Table of band gap and mean nearest-neighbour distance for single layers

Listed below are 10 single layers with their band gap and mean nearest-neighbour distance. All values were calculated with PBEsol in SIESTA.

| crystal | band gap (eV) | mean nearest-neighbour distance (Å) |
|---|---|---|
| ScSbTe3 | 0.41 | 2.9181 |
| BiSb3Te3Se2S | 0.65 | 2.8959 |
| SnTeSe | 0.00 | 2.8902 |
| GaSbTe3 | 0.00 | 2.8762 |
| ZrPbPBr | 0.00 | 2.6609 |
| YNbSe6 | 0.00 | 2.6200 |
| Ga2Tl2Se3S | 1.06 | 2.5722 |
| Hf2TiS6 | 0.48 | 2.4682 |
| HfNbMoS6 | 0.00 | 2.4518 |
| CoCl2 | 0.00 | 2.3903 |

Of all crystals listed, ScSbTe3 has the largest mean nearest-neighbour distance, at 2.9181 Å, and CoCl2 the smallest, at 2.3903 Å. No clear tendency is found when the mean nearest-neighbour distance is compared with the band gap in this set.